Effective hole mass and density of crystals that contain sulfur

This table lists the effective hole mass and density of 16 crystals that contain sulfur. All values were calculated with PBE+D3(BJ) in CP2K 2026.2.

| crystal | hole mass (mₑ) | density (g/cm³) |
|---|---|---|
| Bi2S3 (R-3m) | 0.226 | 6.74 |
| Bi4Sb4Te5SeS6 (Pm) | 0.235 | 6.60 |
| Cd5TeSe2S2 (I-4m2) | 0.186 | 5.31 |
| SnSeS (Cm) | 0.594 | 5.28 |
| SnSeS (C2/m) | 0.635 | 5.24 |
| In4Se3S (P3m1) | 0.143 | 5.23 |
| MgHgS2 (P-4m2) | 0.343 | 4.93 |
| MgZn4Se4S (Imm2) | 0.304 | 4.61 |
| AlAgS2 (P3m1) | 0.746 | 4.60 |
| GeSnS4 (P2/m) | 0.755 | 4.23 |
| AlGa2InS6 (R3) | 0.641 | 4.19 |
| Ge2Se3S (Cm) | 1.404 | 4.13 |
| GeSeS (Ima2) | 2.034 | 3.77 |
| SrS (rock salt) | 0.509 | 3.65 |
| AlPTe2S2 (C2) | 0.879 | 3.62 |
| Li3PSe2S2 (Fmm2) | 0.957 | 2.82 |

The density ranges from 2.82 g/cm³ for Li3PSe2S2 to 6.74 g/cm³ for Bi2S3. The effective hole mass and the density mostly move in opposite directions: a larger effective hole mass usually comes with a lower density. AlAgS2 and SrS go against this tendency. AlAgS2 has the larger effective hole mass of the two (0.746 mₑ against 0.509 mₑ), yet its density (4.60 g/cm³) is higher than that of SrS (3.65 g/cm³). Some of the crystals listed exist only on paper. Calculations like these do not show which of them can be made.